Crystals of three elements: band gaps

This table summarises the band gaps of 11 crystals of three elements. The values are not measured but were calculated with PBE+D3(BJ) in GPAW 26.7.0. Prior to these calculations, all structures were relaxed with PBEsol. The mean atomic mass given in the table is not a result of the calculations but follows directly from the formula.

```
crystal,band gap (eV),mean atomic mass (u)
Sr2MgH6 (P-3m1),2.75,22.84
Al3Ga2Sb5 (C2),0.95,82.92
GaInSb2 (P3m1),0.00,107.02
Lu2Si2O7 (C2/m),4.79,47.10
PbBiP12 (P-1),0.00,56.28
Mg4Se3S (Pm),2.83,45.77
Lu2CdSe4 (spinel),0.59,111.18
SiCO4 (C222_1),6.67,17.35
GaInSb2 (C222),0.00,107.02
AlGaS3 (Cm),1.35,38.58
AgSbO2 (C2/m),1.71,65.41
```

Of the crystals in the table, 3 contain oxygen. Their mean band gap is 4.39 eV, while that of the remaining crystals is 1.06 eV. The band gap and the mean atomic mass move in opposite directions in most cases, though not in every pair of crystals. One departure concerns Al3Ga2Sb5 and PbBiP12. With a band gap of 0.95 eV, Al3Ga2Sb5 exceeds PbBiP12 (0.00 eV), while its mean atomic mass, at 82.92 u, is higher than that of PbBiP12, at 56.28 u. Another such case is that of Lu2Si2O7 and Sr2MgH6. The band gap of Lu2Si2O7, 4.79 eV, is larger than that of Sr2MgH6, 2.75 eV, whereas the mean atomic mass of Lu2Si2O7 (47.10 u) is higher than that of Sr2MgH6 (22.84 u).